### Crystals of space group P2_1/c that contain nitrogen: density and lattice parameter a

Using UPET at the PET-MAD-S 1.6 level, we obtain the density and lattice parameter a for 7 crystals of space group P2_1/c that contain nitrogen. The table below summarizes them.

| crystal | density (g/cm³) | a (Å) |
|---|---|---|
| TaNO | 10.9 | 4.98 |
| NbNO | 6.3 | 5.00 |
| ZnGeN2 | 5.8 | 5.47 |
| BeInN | 5.6 | 6.30 |
| LiScI2N2 | 3.3 | 5.22 |
| LiScN2Cl2 | 2.0 | 5.23 |
| LiBeN | 2.0 | 4.53 |

The lattice parameter a spans a range from 4.53 Å for LiBeN to 6.30 Å for BeInN. Knowing the density of a crystal in this table tells little about its lattice parameter a.